Below are 10 tin-doped crystals with their distance to the site's neighbours and substitution energy. All values were calculated with PET-OMat-S using UPET.

| crystal | crystal structure | defect | mean distance to neighbours (Å) | substitution energy (eV) |
|---|---|---|---|---|
| AlPt | P2_13 | Sn-doped, cell of 32 atoms | 2.73 | 1.80 |
| AgP2 | P2_1/c | Sn-doped, cell of 24 atoms | 2.71 | 0.41 |
| AlGaO3 | R32 | Sn-doped, cell of 40 atoms | 2.09 | 2.22 |
| NaBiTe2 | R-3m | Sn-doped, cell of 28 atoms | 3.18 | 0.20 |
| Hf5Si3 | P6_3/mcm | Sn-doped, cell of 48 atoms | 2.98 | 1.27 |
| CaSi2 | R-3m | Sn-doped, cell of 24 atoms | 2.59 | 0.50 |
| Re3N | Amm2 | Sn-doped, +3% biaxial strain in the (11-20) plane, cell of 32 atoms | 2.87 | 2.75 |
| AlBi3O6 | R3 | Sn-doped, cell of 30 atoms | 2.15 | −0.14 |
| Al2O3 | R-3 | Sn-doped, cell of 40 atoms | 2.06 | 6.20 |
| WSiGe | I4mm | Sn-doped, cell of 27 atoms | 2.76 | 1.16 |

The data show no evident relation between the distance to the site's neighbours and the substitution energy. Splitting the table, the 3 crystals that contain oxygen give a mean substitution energy of 2.76 eV, and the rest give 1.16 eV.

The distance to the site's neighbours is almost equal for Sn-doped AlGaO3 and Sn-doped Al2O3, at 2.09 Å and 2.06 Å, yet their substitution energy differs clearly, 2.22 eV against 6.20 eV. Of all the entries, Sn-doped Al2O3 has the highest substitution energy, at 6.20 eV. The lowest substitution energy, −0.14 eV, is found for Sn-doped AlBi3O6. All defects are neutral. Their energies refer to atoms exchanged with the pure elements.